**Data set: product of resistivity and mean free path, basal-plane Drude plasma energy and Fermi velocity of crystals of two elements**

For 10 crystals of two elements, we report the product of resistivity and mean free path, basal-plane Drude plasma energy and Fermi velocity as obtained from calculations with r2SCAN, run in the unnamed plane-wave code. Structural relaxation was done in a separate, earlier step with PBEsol, and the values here were computed on the resulting structures. Unlike the other columns, the mean atomic mass is not calculated in these runs. It is derived from the formula alone.

```
crystal,mean atomic mass (u),resistivity × mean free path (×10⁻¹⁶ Ω m²),basal-plane Drude plasma energy (eV),mean Fermi velocity (×10⁵ m/s)
Ba2N (R-3m),96.2,33.146,2.6,3.0
RbN2 (I4/mmm),37.8,16.673,2.9,3.4
PdS (NiAs type),69.2,13.974,3.7,4.4
YTe (WC type),108.3,13.015,3.8,2.8
NiS (NiAs type),45.4,10.832,4.0,3.6
PtTe (WC type),161.3,11.575,4.1,5.4
LaC2 (I4/mmm),54.3,12.473,5.4,7.7
VB2 (P6/mmm),24.2,7.204,5.9,5.2
CoAs (NiAs type),66.9,8.188,6.1,5.1
Al3Ag (P-6m2),47.2,8.072,8.8,10.6
```

- Among the crystals listed, the largest product of resistivity and mean free path belongs to Ba2N (33.146 ×10⁻¹⁶ Ω m²) and the smallest product of resistivity and mean free path to VB2 (7.204 ×10⁻¹⁶ Ω m²).
- As a rule, though not without exceptions, the crystals whose product of resistivity and mean free path is larger are those whose basal-plane Drude plasma energy is lower.
- Set against NiS, LaC2 breaks the pattern: with 12.473 ×10⁻¹⁶ Ω m² its product of resistivity and mean free path is larger than the 10.832 ×10⁻¹⁶ Ω m² of NiS, but with 5.4 eV its basal-plane Drude plasma energy is higher than the 4.0 eV of NiS.
- Although the product of resistivity and mean free path of CoAs is close to that of Al3Ag, at 8.188 ×10⁻¹⁶ Ω m² compared with 8.072 ×10⁻¹⁶ Ω m², the two crystals have clearly different basal-plane Drude plasma energies, 6.1 eV for CoAs and 8.8 eV for Al3Ag.